Calculated minimum direct gaps for crystals that contain silicon

I ran TASK calculations in GPAW for 12 crystals that contain silicon, and the table collects the resulting minimum direct gaps. Before these calculations, the structures had been relaxed with a different method, PBE. Keep in mind that the average atomic mass is simply worked out from the formula and involves no calculation of the crystal.

| crystal | structure | mean atomic mass (u) | minimum direct gap (eV) |
|---|---|---|---|
| Zr2HfSiO8 | P-4m2 | 43.08 | 3.4 |
| Si5Ge | P3m1 | 35.51 | 2.0 |
| ZrHfSi2O8 | I-4m2 | 37.82 | 6.2 |
| SiGe3 | P-4m2 | 61.49 | 1.2 |
| Zr2SiGeO8 | Cmm2 | 34.26 | 3.8 |
| SrY2Si2 | P4mm | 64.32 | 1.2 |
| SrSc2Si2 | P4mm | 46.74 | 1.3 |
| SiO2 | rutile | 20.03 | 7.4 |
| GeSiC2 | P3m1 | 31.18 | 3.9 |
| SiGe | C2/c | 50.36 | 1.3 |
| MgSiN2 | Pna2_1 | 20.10 | 6.2 |
| SiO2 | I4_1/amd | 20.03 | 9.0 |

Averaged over the 5 entries that contain oxygen, the minimum direct gap is 6.0 eV, compared with 2.4 eV for the remaining ones. Crystals with a larger minimum direct gap tend to have a lower mean atomic mass, though this is a tendency rather than a strict rule. ZrHfSi2O8 goes against this. Its minimum direct gap is larger than that of Zr2SiGeO8 (6.2 eV against 3.8 eV), yet its mean atomic mass is higher (37.82 u against 34.26 u).